**Sheets that contain chlorine compared by energy above the bulk and band gap**

We start from 8 sheets that contain chlorine. For each of them the table gives the energy above the bulk and band gap, calculated at the rVV10 level with VASP.

| crystal | form | energy above the bulk (J/m²) | band gap (eV) |
|---|---|---|---|
| Ge4NClF4 | single layer | 0.323 | 3.0 |
| MnFeCl4 | single layer | 0.265 | 0.0 |
| Cr3InCl4O4 | 2 layers | 0.306 | 0.6 |
| FeCl3 | 3 layers | 0.276 | 0.3 |
| CoCl2 | 2 layers | 0.301 | 0.5 |
| Sc2CCl2 | 2 layers | 0.316 | 0.9 |
| FeClO | 2 layers | 0.322 | 0.0 |
| CaCl2O4 | single layer | 0.365 | 2.7 |

- Compare the energy above the bulk with the band gap: where one is higher, the other is usually larger too.
- The tendency does not hold for FeClO and CoCl2. The energy above the bulk of FeClO is higher, 0.322 J/m² against 0.301 J/m², but its band gap, 0.0 eV, is smaller than that of CoCl2, 0.5 eV.
- With an energy above the bulk of 0.323 J/m² and 0.322 J/m², Ge4NClF4 and FeClO are almost alike in this respect. Their band gap is not: 3.0 eV against 0.0 eV.
- Split the table into the 3 crystals that contain iron and the rest. The mean band gap is 0.1 eV in the first group and 1.5 eV in the second.